# Crystals that contain tin: longitudinal speed of sound, elastic constant C13 and elastic constant C33

The table lists the longitudinal speed of sound, elastic constant C13 and elastic constant C33 of 12 crystals that contain tin, calculated with LDA in the unnamed plane-wave code.

```
crystal    structure  longitudinal speed of sound (km/s)  C13 (GPa)  C33 (GPa)
SrCaSn2O6     P4/mmm                                 7.1       89.0      345.6
MgSnO3           R-3                                 6.9       91.7      243.1
CaSn2PbO6     P4/mmm                                 6.3       97.0      335.2
SrSn2PbO6     P4/mmm                                 6.2       98.0      329.6
Mn3Ge2Sn      P6/mmm                                 5.9       85.1      283.8
Li8SnO6       P6_3cm                                 6.7       48.5      140.1
MoSn2         P6_222                                 5.1       93.8      290.7
Sn2SeS3         R-3m                                 4.0       22.0       93.0
Sc2CdSnO6      P-6m2                                 5.9      109.9      149.5
CaCoNiSn2      I-4m2                                 4.0       83.2      135.6
Si2Sn3C        I-4m2                                 5.1       57.5      122.0
SnTe             R3m                                 3.7       38.3       74.3
```

A higher elastic constant C33 tends to come with a higher longitudinal speed of sound. Compare MoSn2 and Li8SnO6. With 290.7 GPa, the elastic constant C33 of MoSn2 is higher than the 140.1 GPa of Li8SnO6, yet its longitudinal speed of sound, 5.1 km/s, is lower than 6.7 km/s. The tendency likewise fails for SrSn2PbO6 and MgSnO3. With 329.6 GPa against 243.1 GPa, SrSn2PbO6 has the higher elastic constant C33, while its longitudinal speed of sound (6.2 km/s) is lower than that of MgSnO3 (6.9 km/s). A mean longitudinal speed of sound of 6.5 km/s holds for the 6 crystals that contain oxygen. The rest average 4.6 km/s. The highest longitudinal speed of sound belongs to SrCaSn2O6 with 7.1 km/s, the lowest longitudinal speed of sound to SnTe with 3.7 km/s.